The density and minimum direct gap of crystals of three elements

CP2K was used with PBE+D3 to calculate the density and minimum direct gap of 11 crystals of three elements. The table gives the results. Mean atomic mass depends only on the formula. It is not a result of the calculations.

| crystal | structure | mean atomic mass (u) | density (g/cm³) | minimum direct gap (eV) |
|---|---|---|---|---|
| LiHS | Ama2 | 13.3 | 1.452 | 3.4 |
| LaAgO2 | P6_3/mmc | 69.7 | 5.886 | 2.8 |
| GePbF8 | C2/m | 43.2 | 5.185 | 1.9 |
| SnCO4 | P2_1 | 32.5 | 4.605 | 1.7 |
| MgSiP2 | I-42d | 28.6 | 2.280 | 1.4 |
| CdPbTe2 | P3m1 | 143.7 | 5.886 | 1.3 |
| MgCd2Te3 | I-4m2 | 105.3 | 5.016 | 1.2 |
| MgCd2Se3 | I-4m2 | 81.0 | 4.779 | 1.1 |
| Sr2In2O5 | Ima2 | 53.9 | 5.534 | 0.9 |
| GaAlSb2 | R3m | 85.1 | 4.736 | 0.2 |
| SrCd2As2 | P-3m1 | 92.5 | 5.983 | 0.2 |

The density is highest for SrCd2As2 and lowest for LiHS. The values are 5.983 g/cm³ and 1.452 g/cm³. Crystals with a higher mean atomic mass mostly have a higher density as well.

MgCd2Te3 and LaAgO2 break the tendency. With 105.3 u, the mean atomic mass of MgCd2Te3 is higher than the 69.7 u of LaAgO2. Its density, 5.016 g/cm³, is lower than the 5.886 g/cm³ of LaAgO2. Compared with LaAgO2, MgCd2Te3 has heavier atoms. It is nevertheless the less dense crystal. Its atoms are spread out more, at 34.864 Å³ per atom against 19.660 Å³. Density depends on mean atomic mass and volume per atom, and here the volume dominates. GaAlSb2 and GePbF8 form another exception. GaAlSb2 has the higher mean atomic mass, 85.1 u against 43.2 u. Its density is nonetheless lower, 4.736 g/cm³ against 5.185 g/cm³. The atoms of GaAlSb2 are heavier than those of GePbF8. GaAlSb2 is still less dense. The reason is space. Its volume per atom is 29.821 Å³, while that of GePbF8 is 13.829 Å³. Density is mass per atom over volume per atom, so the larger volume wins.